**Minimum direct gap, formation energy and mean nearest-neighbour distance in crystals that contain gallium**

For 15 crystals that contain gallium I give here the minimum direct gap, formation energy and mean nearest-neighbour distance. The values come from my own calculations with PBE, run in GPAW. The mean atomic mass in the table is not a result of the calculations. It follows directly from the formula.

```
crystal	minimum direct gap (eV)	mean atomic mass (u)	formation energy (eV/atom)	mean nearest-neighbour distance (Å)
AlGaO3 (R3c)	3.575	29	-2.371	1.910
GaBP2 (P-4m2)	0.746	36	-0.177	2.130
Sc2GaInO6 (P-3m1)	2.031	37	-2.461	2.081
GaCuS2 (P6_3/mmc)	0.694	49	-0.392	2.234
GaInS3 (R32)	0.367	56	-0.514	2.511
Ga2SeS2 (Imm2)	0.625	57	-0.630	2.365
Ga3AsP2 (Cmc2_1)	0.982	58	-0.376	2.413
AlGa2As2P (I-4m2)	1.045	58	-0.406	2.448
LiGaSe2 (Ibam)	2.470	59	-0.839	2.514
AlGa5As6 (P3m1)	0.322	69	-0.360	2.493
RbGa3 (I-4m2)	0.295	74	-0.157	2.851
Al3GaSb4 (P-43m)	0.651	80	-0.174	2.691
Al2GaSb3 (I-4m2)	0.623	81	-0.173	2.692
Al2Ga2InSb5 (Imm2)	0.189	92	-0.159	2.703
GaTlTeS (Pm)	0.451	108	-0.234	2.570
```

The minimum direct gap ranges from 0.189 eV for Al2Ga2InSb5 to 3.575 eV for AlGaO3. A higher formation energy mostly goes with a smaller minimum direct gap in this table. Compare GaBP2 and GaInS3. Although the formation energy of GaBP2 (−0.177 eV/atom) is higher than that of GaInS3 (−0.514 eV/atom), the minimum direct gap of GaBP2 (0.746 eV) is larger than that of GaInS3 (0.367 eV).